**Table of density of states near the Fermi level and outward shift of the neighbours for point defects in crystals that contain niobium**

What follows is a table of density of states near the Fermi level and outward shift of the neighbours for 12 point defects in crystals that contain niobium, computed with PBE in GPAW.

```
crystal,crystal structure,defect,DOS within 0.4 eV of the Fermi level (states/eV per atom),mean outward shift of neighbours (Å)
NbSi5C6,P3m1,"Si vacancy (site 5 of 5), cell of 47 atoms",0.180,0.19
NbW2,I4/mmm,"Nb vacancy, −1.6% biaxial strain in the (001) plane, cell of 26 atoms",0.643,-0.03
TaNbAl6,P4/mmm,"Nb vacancy, cell of 31 atoms",0.254,-0.02
NbSi3C4,P3m1,"C vacancy (site 1 of 4), cell of 31 atoms",0.306,0.08
TaNbC2,R-3m,"C vacancy, cell of 27 atoms",0.366,0.10
NbSi2C3,P3m1,"Si-on-Nb antisite, cell of 24 atoms",0.261,-0.15
TaNb2C3,I4/mmm,"C vacancy (next to 2 Nb and 4 Ta), cell of 29 atoms",0.385,0.08
ScNbB2,Pmc2_1,"Sc vacancy, cell of 31 atoms",0.546,0.03
TaNb3C4,P-6m2,"Ta-on-Nb antisite (site 2 of 2), cell of 32 atoms",0.403,-0.01
NbRu6Mo,P4/mmm,"Mo vacancy, +2% biaxial strain in the (001) plane, cell of 31 atoms",1.207,-0.03
Nb3Ga,Pm-3n,"Nb vacancy, cell of 31 atoms",1.147,0.01
NbGe3,Pm-3n,"Ge-on-Nb antisite, cell of 32 atoms",0.808,0.11
```

The outward shift of the neighbours does not follow the density of states near the Fermi level in any obvious way in this set. The density of states near the Fermi level is highest for the Mo vacancy in NbRu6Mo (1.207 states/eV per atom) and lowest for the Si vacancy in NbSi5C6 (0.180 states/eV per atom). Among the 6 crystals that contain carbon, the density of states near the Fermi level averages 0.317 states/eV per atom, while the other crystals average 0.768 states/eV per atom.